Defect formation energy and density of states near the Fermi level calculated for point defects in crystals that contain tantalum

For 10 point defects in crystals that contain tantalum, the defect formation energy and density of states near the Fermi level were calculated with PBE, using Quantum ESPRESSO. The results are given in the table below.

| crystal | crystal structure | defect | defect formation energy (eV) | DOS within 0.4 eV of the Fermi level (states/eV per atom) |
|---|---|---|---|---|
| TaCu | R-3m | Cu-on-Ta antisite, cell of 32 atoms | 0.4 | 0.72 |
| Ta2NbN3 | P-6 | Nb vacancy, cell of 35 atoms | 3.7 | 0.20 |
| Ta2N | P-31m | N vacancy (site 2 of 2), cell of 26 atoms | 0.4 | 0.44 |
| Ti3TaSi4 | Pmmm | Si vacancy (site 2 of 2), cell of 31 atoms | 2.0 | 0.68 |
| TaC | zinc blende | Ta vacancy, cell of 31 atoms | 4.0 | 0.32 |
| TiTaAl6 | P4/mmm | Ti vacancy, cell of 31 atoms | 2.6 | 0.32 |
| TaNbC2 | R-3m | Nb vacancy, cell of 31 atoms | 4.6 | 0.32 |
| Ti2Ta3NbC6 | Pm | N interstitial, cell of 25 atoms | 3.9 | 0.30 |
| Ti4TaNbRu6 | I4mm | Ta-on-Ru antisite (next to 2 Nb and 6 Ti), cell of 24 atoms | 0.8 | 0.46 |
| Zr3TaC4 | R-3m | Zr vacancy (site 1 of 2), cell of 31 atoms | 7.8 | 0.26 |

The highest density of states near the Fermi level in the table belongs to the Cu-on-Ta antisite in TaCu (0.72 states/eV per atom), and the lowest belongs to the Nb vacancy in Ta2NbN3 (0.20 states/eV per atom). In most cases, a higher density of states near the Fermi level goes together with a lower defect formation energy. One exception: the Nb vacancy in TaNbC2 has a higher density of states near the Fermi level than the Nb vacancy in Ta2NbN3 (0.32 states/eV per atom against 0.20 states/eV per atom), while the defect formation energy of the Nb vacancy in TaNbC2 is higher (4.6 eV against 3.7 eV). Taking the 4 crystals that contain carbon as one group, their mean density of states near the Fermi level is 0.30 states/eV per atom. The remaining crystals have a mean of 0.47 states/eV per atom.

Each defect is neutral, and the pure elements serve as the source and sink for the atoms exchanged.